### Outward shift of the neighbours, defect formation energy and maximum shift of a host atom of point defects in crystals that contain silicon

Here we collect 14 point defects in crystals that contain silicon. For each, the outward shift of the neighbours, defect formation energy and maximum shift of a host atom were calculated with MACE-MPA-0, using MACE.

```
crystal    crystal structure                                                      defect  mean outward shift of neighbours (Å)  defect formation energy (eV)  max. shift of a host atom (Å)
SiGe2Sn                P-4m2                         Sn-on-Si antisite, cell of 32 atoms                                  0.20                         -0.11                          0.200
Si3SnO8                 Cmmm                  O vacancy (next to 3 Si), cell of 23 atoms                                  0.17                          6.47                          0.249
Mg2SiGeO6                 R3                         Ge-on-Si antisite, cell of 40 atoms                                  0.08                          2.94                          0.102
TiTaSi4                 Amm2           Ta-on-Si antisite (site 3 of 4), cell of 30 atoms                                  0.07                          1.75                          0.183
WSiGe                   Cmmm  Si-on-W antisite (next to 4 Ge and 6 Si), cell of 36 atoms                                  0.06                          3.26                          0.105
Hf2SiSnO8               Cmm2                   O vacancy (site 4 of 4), cell of 23 atoms                                  0.02                          4.13                          0.344
TaNbSi2C4               P3m1         C vacancy (next to 3 Si and 1 Ta), cell of 31 atoms                                 -0.03                          1.43                          0.270
CoNiSiGe              Pmn2_1                         Si-on-Ge antisite, cell of 32 atoms                                 -0.05                         -0.49                          0.066
SiGe4                   C2/m           Si-on-Ge antisite (site 3 of 4), cell of 30 atoms                                 -0.05                          0.04                          0.049
Zr2HfSiO8                I-4                   O vacancy (4-fold site), cell of 23 atoms                                 -0.06                          5.63                          0.151
CrFeCoSi               F-43m                                Co vacancy, cell of 31 atoms                                 -0.13                          1.53                          0.283
Si7Ge3                    C2                  Ge vacancy (site 2 of 2), cell of 39 atoms                                 -0.29                          2.56                          0.326
SiGeSn                  P3m1                 Si vacancy (next to 4 Sn), cell of 23 atoms                                 -0.31                          0.89                          0.343
Si11Ge3                  R3m                 Si vacancy (site 7 of 11), cell of 41 atoms                                 -0.32                          2.03                          0.339
```

For the defect formation energy, the two extremes are the O vacancy in Si3SnO8, at 6.47 eV, and the Si-on-Ge antisite in CoNiSiGe, at -0.49 eV. The maximum shift of a host atom does not follow the defect formation energy in any clear way across this table. The defect energies are for neutral defects, with atoms exchanged with the pure elements.